### The formation energy and elastic constant C12 of crystals that contain carbon

In this table you will find 19 crystals that contain carbon. I computed their formation energy and elastic constant C12 with SevenNet-0, running SevenNet 0.13.0.

```
crystal,structure,formation energy (eV/atom),C12 (GPa)
TaMoC2,P4/mmm,-0.2571,278.75
ZrCrCN,R3m,-0.6841,240.82
ZrTaCN,R-3m,-1.0865,199.04
HfMoCN,R3m,-0.8264,197.91
Ti2Mo2SiC3,P6_3/mmc,-0.4996,192.75
ZrWC2,P-6m2,-0.1741,168.38
Hf3TiC3N,R3m,-1.1930,168.21
TaAl4C4,P-3m1,-0.2430,156.30
Nb2SiC,R-3m,-0.5735,139.39
TaSi4C5,R3m,-0.2225,127.62
Si4GeC5,R3m,-0.1398,127.40
Ti2NbAlC2,P3m1,-0.7733,125.44
ZrSi2C3,P6_3mc,-0.1287,124.94
Ti4CN2,I4/mmm,-1.4341,118.81
CuSbC2O6,R-3,-1.1473,115.83
TiMoC,I-4m2,-0.6371,102.23
Hf4AlGaC2,P-6m2,-0.7546,80.98
NbSiC2,P-4m2,-0.0014,80.04
Si2Sn2C,R3m,0.6262,47.32
```

Here formation energy and elastic constant C12 do not follow each other in any obvious way. If I average the elastic constant C12 over the 4 crystals that contain molybdenum, I get 192.91 GPa. For the rest the mean is 134.70 GPa.